### Crystals of three elements: maximum atomic spin moment, mean nearest-neighbour distance and density

This table holds calculated maximum atomic spin moment, mean nearest-neighbour distance and density for 6 crystals of three elements. The method is r2SCAN, and the program is the unnamed code.

\begin{tabular}{lrrrr}
\hline
crystal & structure & max. spin moment of an atom (μB) & mean nearest-neighbour distance (Å) & density (g/cm³) \\
\hline
SrCu3O4 & Cmmm & 0.6 & 2.013 & 5.35 \\
LiCoF4 & P2\_1/c & 3.1 & 1.897 & 3.69 \\
CoNi2O4 & spinel & 2.2 & 1.920 & 5.91 \\
HfV3O8 & Pm & 0.8 & 1.793 & 3.85 \\
MnIn2F4 & I4/mmm & 4.2 & 2.252 & 4.96 \\
TiAl2Pt & Heusler & 1.5 & 2.687 & 8.26 \\
\hline
\end{tabular}

Crystals with a higher density mostly have a larger mean nearest-neighbour distance as well. Against this tendency, the density of CoNi2O4 exceeds that of MnIn2F4 (5.91 g/cm³ against 4.96 g/cm³), while its mean nearest-neighbour distance is smaller: 1.920 Å against 2.252 Å.